Here we collect defect formation energy and outward shift of the neighbours of 6 phosphorus vacancies, each value calculated with PBEsol using VASP.

| crystal | crystal structure | defect | defect formation energy (eV) | mean outward shift of neighbours (Å) |
|---|---|---|---|---|
| AlGa2In2P5 | Cm | P vacancy (next to 2 Ga and 2 In), cell of 29 atoms | 2.74 | -0.180 |
| Al2GaIn2P5 | I-4m2 | P vacancy (next to 4 Al), cell of 29 atoms | 4.16 | -0.195 |
| Al6GaP7 | R3m | P vacancy (site 3 of 7), cell of 41 atoms | 3.88 | -0.231 |
| CaZn2P2 | C2/m | P vacancy, +1.5% biaxial strain in the (10-10) plane, cell of 29 atoms | 2.96 | -0.148 |
| LiLaSnP2 | Pmmm | P vacancy, cell of 29 atoms | 1.14 | -0.321 |
| SnP3 | R-3m | P vacancy, cell of 31 atoms | 1.20 | 0.140 |

The outward shift of the neighbours spans from -0.321 Å for the P vacancy in LiLaSnP2 to 0.140 Å for the P vacancy in SnP3. The outward shift of the neighbours and the defect formation energy vary here without any clear connection.

The energies listed are for neutral defects, where atoms move to or from the pure elements.